Using the unnamed code, we computed the minimum optical phonon frequency, maximum zone-centre phonon frequency without LO shift, mean nearest-neighbour distance and maximum atomic spin moment of 7 crystals that contain oxygen at the PBE level. The results are listed in the table.

```
crystal             min. optical phonon at Γ (cm⁻¹)  max. phonon at Γ, no LO shift (cm⁻¹)  mean nearest-neighbour distance (Å)  max. spin moment of an atom (μB)
Na2CoSnO4 (C2/m)                             146.97                                528.18                               2.1878                               2.5
Ba2FeMoO6 (Fm-3m)                            114.21                                672.18                               2.1570                               3.6
Mn2AlO4 (I4_1/amd)                            97.47                                675.12                               1.8661                               3.6
LuCrO3 (Pnma)                                 67.69                                624.13                               2.0365                               2.4
FeSbO3 (R3c)                                  47.71                                615.62                               1.9533                               3.5
CuSeO4 (Cmcm)                                 32.22                                798.47                               1.7222                               0.6
VO2 (rutile)                                -265.92                                660.47                               1.9222                               0.8
```

The highest minimum optical phonon frequency in the table belongs to Na2CoSnO4 (146.97 cm⁻¹) and the lowest minimum optical phonon frequency to VO2 (-265.92 cm⁻¹). In general, the minimum optical phonon frequency increases with the mean nearest-neighbour distance, so that a larger mean nearest-neighbour distance mostly goes along with a higher minimum optical phonon frequency. Comparing FeSbO3 and Mn2AlO4 shows a deviation from this behaviour, since FeSbO3 combines a larger mean nearest-neighbour distance (1.9533 Å against 1.8661 Å) with a minimum optical phonon frequency that is lower (47.71 cm⁻¹ against 97.47 cm⁻¹). In the table of phonon frequencies, negative entries denote imaginary frequencies, which indicate that the structure is not stable in this form.